Here are 10 crystals that contain oxygen with their formation energy and mean nearest-neighbour distance, all calculated with MACE-MPA-0 in MACE 0.3.16.

```
crystal               formation energy (eV/atom)  mean nearest-neighbour distance (Å)
Ce3HfO8 (P4/mmm)                         -3.5952                                 2.31
Al3GaO6 (Cm)                             -2.8593                                 1.81
Sr2MgNb2PbO9 (P-3m1)                     -2.7422                                 2.17
HfNb2O6 (C222)                           -2.6909                                 1.92
KTi2BiO6 (P4/mmm)                        -2.5413                                 2.11
HfGa4Si2GeO14 (Cm)                       -2.4030                                 1.76
InCuSn2O6 (R3)                           -1.4970                                 2.06
InSnO4 (I-4m2)                           -1.3630                                 2.10
NbAg2AuO4 (P-6m2)                        -0.9103                                 2.10
Li5PO (F-43m)                            -0.7199                                 2.10
```

HfGa4Si2GeO14 has the smallest mean nearest-neighbour distance, 1.76 Å, and Ce3HfO8 the largest, 2.31 Å. The formation energy tells you little about the mean nearest-neighbour distance here. The two show no clear link in this table.